This table gives bulk modulus, shear modulus and volume per atom for 10 crystals that contain nitrogen. The values are not measured. They were calculated with rVV10, using Quantum ESPRESSO. Only the mean atomic mass does not come from the calculations. It is computed from the formula.

```
crystal          bulk modulus (GPa)  shear modulus (GPa)  volume per atom (Å³)  mean atomic mass (u)
BN (P-6m2)                      137                 92.4                  9.07                 12.41
ScN (rock salt)                 198                155.0                 11.61                 29.48
BN (P6_3/mmc)                   135                 90.6                  9.14                 12.41
BN (wurtzite)                   360                375.3                  6.06                 12.41
ZrN (rock salt)                 242                141.1                 12.38                 52.62
AlB5N6 (P-62m)                  126                 69.0                  9.84                 13.76
Al5BN6 (P-62m)                   96                 46.1                 12.64                 19.15
InN (rock salt)                 151                 91.8                 13.39                 64.41
BN (R3m)                        137                 94.3                  9.05                 12.41
AlN (P-6m2)                      94                 48.3                 12.94                 20.49
```

- The largest volume per atom in the table belongs to InN (13.39 Å³), and the smallest to BN (wurtzite) (6.06 Å³).
- The volume per atom and the mean atomic mass tend to rise together: a larger volume per atom usually goes with a higher mean atomic mass.
- Compare Al5BN6 and ScN. Al5BN6 has the larger volume per atom, 12.64 Å³ against 11.61 Å³. Its mean atomic mass, however, is lower: 19.15 u against 29.48 u.
- If we take the 6 crystals that contain boron, their average volume per atom is 9.30 Å³. The remaining crystals average 12.58 Å³.